This memo collects calculated volume per atom, band gap and density for 9 crystals that contain bismuth. The calculations were run with HSE06 in VASP.

| crystal | structure | volume per atom (Å³) | band gap (eV) | density (g/cm³) |
|---|---|---|---|---|
| SrBiAsS6 | P312 | 25.65 | 0.803 | 4.06 |
| Ca8Bi3AsO2 | Amm2 | 25.83 | 1.648 | 4.84 |
| BaCa2PbBiSbS | I4mm | 34.32 | 0.784 | 5.44 |
| MgGeBi2 | I-42d | 34.21 | 0.000 | 6.25 |
| Bi3As5Te6 | Pm | 29.63 | 0.000 | 7.07 |
| Ba2RuBiO6 | Fm-3m | 15.15 | 1.337 | 7.46 |
| BaBiO3 | C2/m | 16.43 | 0.897 | 7.97 |
| Ba2TaBiO6 | C2/m | 15.68 | 3.534 | 8.06 |
| BiO2 | C2/c | 14.40 | 2.513 | 9.26 |

The band gap and the volume per atom mostly move in opposite directions. A crystal with a larger band gap usually has a smaller volume per atom. Comparing Ca8Bi3AsO2 with BaBiO3 shows an exception. The band gap of Ca8Bi3AsO2 is larger (1.648 eV against 0.897 eV), while its volume per atom is larger (25.83 Å³ against 16.43 Å³). Of the crystals in the table, 5 contain oxygen. Their mean band gap is 1.986 eV, while the remaining crystals average 0.397 eV.